For 12 crystals with the cubic perovskite structure the table gives band gap and elastic constant C11, each value calculated at the PBE level with CP2K.

```
crystal  band gap (eV)  C11 (GPa)
CaTaO3           0.000        390
SrTaO3           0.000        370
BaTaO3           0.000        336
HfGeO3           1.455        333
MgTiO3           1.510        332
BaMoO3           0.000        295
SrPbO3           0.000        215
SrHfS3           0.670        158
SrHfSe3          0.256        121
LiSrH3           1.845        108
CsCdF3           3.221         92
CsSrF3           6.120         82
```

Looking across the table, a larger band gap tends to come with a lower elastic constant C11. An exception is HfGeO3: its band gap is larger than that of SrPbO3 (1.455 eV against 0.000 eV), yet its elastic constant C11 is higher (333 GPa against 215 GPa). Of the crystals here, 7 contain oxygen. Their mean band gap is 0.424 eV, against 2.422 eV for the others. Compared with measurement, band gaps from PBE usually come out too small.